### The lattice parameter a and elastic constant C13 of crystals of space group P3m1 that contain antimony from calculation

The table lists the lattice parameter a and elastic constant C13 of 8 crystals of space group P3m1 that contain antimony. All values were calculated with LDA in GPAW 26.7.0.

| crystal | a (Å) | C13 (GPa) |
|---|---|---|
| Al3SbAs2 | 4.0935 | 36.5 |
| Al6SbAs5 | 4.0391 | 38.1 |
| AlIn2SbAs2 | 4.2577 | 34.4 |
| AlGaSbAs | 4.1192 | 30.9 |
| Al2InSb3 | 4.3891 | 26.4 |
| GaB2SbAs2 | 3.6606 | 43.6 |
| Al3SbP2 | 3.9924 | 40.7 |
| AlGa2Sb3 | 4.2912 | 29.4 |

In most pairs of crystals, the one with the larger lattice parameter a has the lower elastic constant C13. AlIn2SbAs2 does not fit this pattern when set beside AlGaSbAs. Its lattice parameter a is larger, 4.2577 Å against 4.1192 Å. Its elastic constant C13 is higher, 34.4 GPa against 30.9 GPa.

Not every crystal listed has necessarily been made. Some exist only on paper. Calculations of this kind cannot decide the question.